## Computed density of states near the Fermi level, mean nearest-neighbour distance and density for a set of crystals that contain titanium

For 21 crystals that contain titanium, the density of states near the Fermi level, mean nearest-neighbour distance and density were calculated with AM05 in VASP 6.6.1, and the table gathers the results. Unlike the other columns, the mean atomic mass comes straight from the formula rather than from the calculations.

| crystal | structure | DOS within 0.2 eV of the Fermi level (states/eV per atom) | mean atomic mass (u) | mean nearest-neighbour distance (Å) | density (g/cm³) |
|---|---|---|---|---|---|
| TiTaRu2 | P4/mmm | 0.771 | 107.74 | 2.655 | 12.17 |
| TiWC2 | R-3m | 0.313 | 63.93 | 2.149 | 10.64 |
| HfTiCN | P4/mmm | 0.280 | 63.09 | 2.196 | 9.79 |
| TiNbPb2O6 | P4/mmm | 0.240 | 65.12 | 2.129 | 8.48 |
| Ti3Co4Cu | R-3m | 0.773 | 55.36 | 2.431 | 7.71 |
| TiCu2 | Cmcm | 0.550 | 58.32 | 2.553 | 7.53 |
| HfTi3 | P4/mmm | 1.702 | 80.52 | 2.882 | 7.48 |
| TiTaSn2O6 | P4/mmm | 0.319 | 56.22 | 2.117 | 7.45 |
| Hf2Ti7 | Amm2 | 0.937 | 76.89 | 2.683 | 7.25 |
| TiNbAl2Ni4 | P4/mmm | 0.836 | 53.69 | 2.538 | 7.03 |
| TiNbCN | P4/mmm | 0.376 | 41.70 | 2.150 | 6.80 |
| ZrTiN2 | P-6m2 | 0.274 | 41.78 | 2.175 | 6.58 |
| Ti2NbN3 | P-3m1 | 0.459 | 38.44 | 2.117 | 6.53 |
| Ti3Co3Si2Ge | P-6 | 0.783 | 49.91 | 2.394 | 6.50 |
| TiTaGe2O6 | Fm-3m | 0.432 | 47.01 | 2.113 | 6.49 |
| Ti4CN3 | Cmmm | 0.360 | 30.69 | 2.104 | 5.41 |
| Ti4C3N | R-3m | 0.205 | 30.19 | 2.119 | 5.16 |
| Ti2N | I4_1/amd | 0.414 | 36.58 | 2.029 | 4.93 |
| Ti2TaAl6 | C222 | 1.082 | 48.73 | 2.705 | 4.92 |
| Ti2VSi3 | Amm2 | 0.652 | 38.49 | 2.576 | 4.71 |
| Ti2AlN | P6_3/mmc | 0.465 | 34.18 | 2.249 | 4.41 |

Sorting the table by density of states near the Fermi level reveals a broad trend: crystals with a higher density of states near the Fermi level mostly have a larger mean nearest-neighbour distance too. TiTaGe2O6 and ZrTiN2 do not fit the pattern. The density of states near the Fermi level of TiTaGe2O6, 0.432 states/eV per atom, is higher than that of ZrTiN2, 0.274 states/eV per atom, but its mean nearest-neighbour distance is smaller: 2.113 Å versus 2.175 Å. Across the table, mean nearest-neighbour distances run from 2.029 Å for Ti2N to 2.882 Å for HfTi3.